A table of mean nearest-neighbour distance, surface energy and work function for films with (001) faces

I ran PBEsol calculations in the unnamed code for 7 films with (001) faces, and the table below gives the mean nearest-neighbour distance, surface energy and work function that came out of them.

```
crystal	crystal structure	film	mean nearest-neighbour distance (Å)	surface energy (J/m²)	work function (eV)
ThRu2B2(001)	Fddd	10.0 Å	2.18	2.4	3.4
ZrN(001)	rock salt	6.8 Å	2.21	1.6	2.2
MnSi(001)	P2_13	11.2 Å	2.30	2.5	4.4
FeCo(001)	Imma	7.9 Å	2.38	2.6	5.0
WMo2Si6(001)	C222	6.6 Å	2.52	2.3	4.4
TiW(001)	P2_1/m	15.4 Å	2.63	2.5	3.5
Au2Pd(001)	I4/mmm	12.1 Å	2.78	1.3	5.3
```

The mean nearest-neighbour distance follows the work function fairly well, in the sense that crystals whose work function is larger mostly have a larger mean nearest-neighbour distance too. Not every pair fits, though. FeCo(001) has a work function of 5.0 eV and TiW(001) one of 3.5 eV, so FeCo(001) is the one with the larger work function, and still its mean nearest-neighbour distance of 2.38 Å is smaller than the 2.63 Å of TiW(001). The largest work function belongs to Au2Pd(001) and the smallest work function belongs to ZrN(001), with values of 5.3 eV and 2.2 eV.